# Computed values of Debye temperature, Poisson's ratio and lattice parameter a for crystals of space group Pm-3

The table below lists the Debye temperature, Poisson's ratio and lattice parameter a of 18 crystals of space group Pm-3, as I calculated them with SevenNet-l3i5 in SevenNet 0.13.0.

```
crystal	elastic Debye temperature (K)	Poisson's ratio	a (Å)
V6FePt	356.6	0.383	4.72
AlW6Si	302.5	0.356	5.01
FeNiW6	308.8	0.331	4.95
V6AlIn	280.9	0.412	4.92
Ti6InSn	266.7	0.398	5.24
Nb6InSn	279.1	0.379	5.34
V6NiSn	307.8	0.395	4.82
V6AlP	413.5	0.374	4.70
Mn6FeNi	479.1	0.326	4.49
V6NiSi	424.3	0.361	4.68
Ta6SnSb	243.7	0.363	5.32
Ta6HgSn	192.0	0.410	5.32
InW6Sn	250.8	0.366	5.15
V6InSn	288.3	0.402	4.98
V6NiGe	355.9	0.391	4.72
Nb6InPt	276.3	0.377	5.26
V6FeAu	342.4	0.369	4.77
V6FePd	389.8	0.370	4.73
```

The Debye temperature of Mn6FeNi, 479.1 K, is the highest in the table, and that of Ta6HgSn, 192.0 K, is the lowest. I find that a higher Debye temperature usually goes with a smaller lattice parameter a here. The tendency does not hold for Nb6InSn and InW6Sn. The Debye temperature of Nb6InSn is higher (279.1 K against 250.8 K), but its lattice parameter a (5.34 Å) is larger than that of InW6Sn (5.15 Å). The 7 crystals that contain tin have a mean Debye temperature of 261.2 K, the others one of 357.3 K.